### Calculated Fermi velocities for crystals that contain tungsten

This brief covers 10 crystals that contain tungsten. Their Fermi velocities were calculated with LDA, run in SIESTA 5.4.2. Each structure had first been relaxed with PBEsol. Unlike the other columns, the mean atomic mass comes from the formula alone.

```
crystal,structure,mean Fermi velocity (×10⁵ m/s),mean atomic mass (u)
InW3,Fm-3m,4.076,167
AlW3,Fm-3m,4.704,145
TiW2,CdI2 type,3.811,139
NbWMo2,Cmmm,7.268,117
WGe2,I4/mmm,4.776,110
Mn2AlW,Heusler,2.352,80
WMoN2,P3m1,3.738,77
ZrWN2,P-6m2,2.904,76
NbWC2,Pmm2,3.725,75
TiWN2,P-6m2,2.427,65
```

Values of Fermi velocity range from 2.352 ×10⁵ m/s for Mn2AlW to 7.268 ×10⁵ m/s for NbWMo2. The Fermi velocity and the mean atomic mass broadly move together: crystals with a higher Fermi velocity generally have a higher mean atomic mass.

For NbWMo2 and InW3 the order is different: NbWMo2 has the higher Fermi velocity (7.268 ×10⁵ m/s versus 4.076 ×10⁵ m/s), while its mean atomic mass (117 u) is lower than that of InW3 (167 u). Splitting the table, the 3 crystals that contain nitrogen give a mean Fermi velocity of 3.023 ×10⁵ m/s, and the rest give 4.387 ×10⁵ m/s. TiW2 and WMoN2 have nearly the same Fermi velocity (3.811 ×10⁵ m/s and 3.738 ×10⁵ m/s) but clearly different mean atomic mass: 139 u against 77 u.